Listed below are the Poisson's ratio, elastic constant C11 and lattice parameter a of 12 crystals with the bcc structure, as calculated using PET-OMAD-S and the UPET 0.3.1 code.

```
crystal  Poisson's ratio  C11 (GPa)   a (Å)
Sr                0.2184       15.7  4.6742
Ca                0.3103       20.3  4.3107
W                 0.3222      439.1  3.1552
Cr                0.3328      429.6  2.8106
Mo                0.3405      425.0  3.1300
Na                0.3765        8.3  4.1695
Li                0.3869       13.5  3.4333
Sb                0.3962       86.2  3.7296
Tl                0.4211       35.7  3.8480
Nb                0.4283      196.3  3.2736
Ta                0.4307      205.3  3.2814
Bi                0.4327       60.1  3.9098
```

No clear relation between the Poisson's ratio and the lattice parameter a is apparent in these data. Among the crystals considered, Bi has the highest Poisson's ratio (0.4327) and Sr the lowest (0.2184).